Using PBEsol in the unnamed plane-wave code, we calculated the Young's modulus, mean nearest-neighbour distance and effective hole mass of 9 crystals of space group P1 that contain phosphorus, and the results are listed below. For mean atomic mass, the formula is all that is needed, so this column is not a calculated property.

```
crystal         Young's modulus (GPa)  mean nearest-neighbour distance (Å)  hole mass (mₑ)  mean atomic mass (u)
Cd2SiGeAs3P                     83.53                                2.381            0.09                    73
Ga4In2As3P3                    101.57                                2.414            0.10                    69
Cd2SiGeAsP3                     93.66                                2.348            0.19                    62
Al2Ga4As3P3                    114.95                                2.383            0.19                    54
AlGa10InAs2P10                 116.09                                2.317            0.21                    54
Mg2GeSnAsP3                     69.86                                2.419            0.26                    51
AlGa3InBP6                     135.04                                2.212            0.25                    46
B3P2C6N                        660.75                                1.636            0.37                    15
B3PC6N2                        773.97                                1.586            0.37                    14
```

There is a general tendency for the Young's modulus to be lower in crystals whose mean nearest-neighbour distance is larger. Exceptions exist. Take Ga4In2As3P3: its mean nearest-neighbour distance, 2.414 Å, is larger than that of Cd2SiGeAs3P, 2.381 Å. Yet its Young's modulus, 101.57 GPa, is higher than that of Cd2SiGeAs3P, 83.53 GPa. Another pair that does not follow the trend is Al2Ga4As3P3 and Cd2SiGeAsP3. The larger mean nearest-neighbour distance belongs to Al2Ga4As3P3, 2.383 Å against 2.348 Å, but Al2Ga4As3P3 has the higher Young's modulus, 114.95 GPa against 93.66 GPa. For Young's modulus, the extremes are B3PC6N2 (773.97 GPa), with the highest value, and Mg2GeSnAsP3 (69.86 GPa), with the lowest value. Splitting the table, the 3 entries that contain boron come out at a mean Young's modulus of 523.25 GPa, compared with 96.61 GPa for the remainder.